Here are 10 bismuth-doped crystals with their distance to the site's neighbours, density of states near the Fermi level and change in volume per atom. The values come from PBEsol calculations run in the unnamed plane-wave code.

```
crystal,crystal structure,defect,mean distance to neighbours (Å),DOS within 0.4 eV of the Fermi level (states/eV per atom),change in volume (%)
PdTe,NiAs type,"Bi-doped, cell of 32 atoms",2.8460,0.483,0.3
ZrZn4Sb2As2,P4/mmm,"Bi-doped, cell of 36 atoms",3.0352,0.263,2.3
Si4Ge3SnC2,Cm,"Bi-doped, cell of 30 atoms",2.6149,0.109,2.4
SiSn,R3m,"Bi-doped, cell of 30 atoms",2.8392,0.197,2.6
NbSiAs,P4/nmm,"Bi-doped, cell of 24 atoms",2.9221,0.250,2.6
Ge,diamond,"Bi-doped, cell of 32 atoms",2.7204,0.189,2.9
ThRh2Si2,I4/mmm,"Bi-doped, cell of 25 atoms",2.6717,0.560,3.5
TaNb2C3,P2/m,"Bi-doped, cell of 24 atoms",2.3492,0.325,3.8
TiMo3N4,P-6m2,"Bi-doped, cell of 32 atoms",2.4071,0.424,3.9
VO2,Pnma,"Bi-doped, cell of 24 atoms",2.3360,0.485,11.3
```

Crystals with a larger change in volume per atom mostly have a smaller distance to the site's neighbours, though not in every case. This does not hold for Bi-doped Ge and Bi-doped Si4Ge3SnC2, though: the change in volume per atom of Bi-doped Ge is larger (2.9 % compared with 2.4 %), yet its distance to the site's neighbours is larger than that of Bi-doped Si4Ge3SnC2 (2.7204 Å compared with 2.6149 Å).